## Table of formation energy, volume per atom and density for crystals that contain mercury

Listed here are 7 crystals that contain mercury with their formation energy, volume per atom and density. These are calculated values, obtained with PBE+D3 in Quantum ESPRESSO 7.5, not measurements.

```
crystal            formation energy (eV/atom)  volume per atom (Å³)  density (g/cm³)
K2ZnHgAs2 (P-6m2)                      −0.382                28.834            4.742
Zn4HgTe5 (Imm2)                        −0.339                29.706            6.149
Cd4HgTe5 (Imm2)                        −0.336                35.027            6.107
HgZnTe2 (P-4m2)                        −0.232                31.734            6.818
HgTe (wurtzite)                        −0.068                35.382            7.701
HgTe (rock salt)                       −0.028                27.822            9.794
HgTe (NiAs type)                        0.040                28.371            9.604
```

- The density and the formation energy tend to go together here. Where the density is higher, the formation energy is mostly higher as well.
- Zn4HgTe5 and Cd4HgTe5 show an exception. The density is higher for Zn4HgTe5 (6.149 g/cm³, against 6.107 g/cm³ for Cd4HgTe5), yet the formation energy of Zn4HgTe5 is lower: −0.339 eV/atom against −0.336 eV/atom.
- A mean formation energy of −0.318 eV/atom is found for the 3 crystals that contain zinc, against −0.098 eV/atom for all other crystals in the table.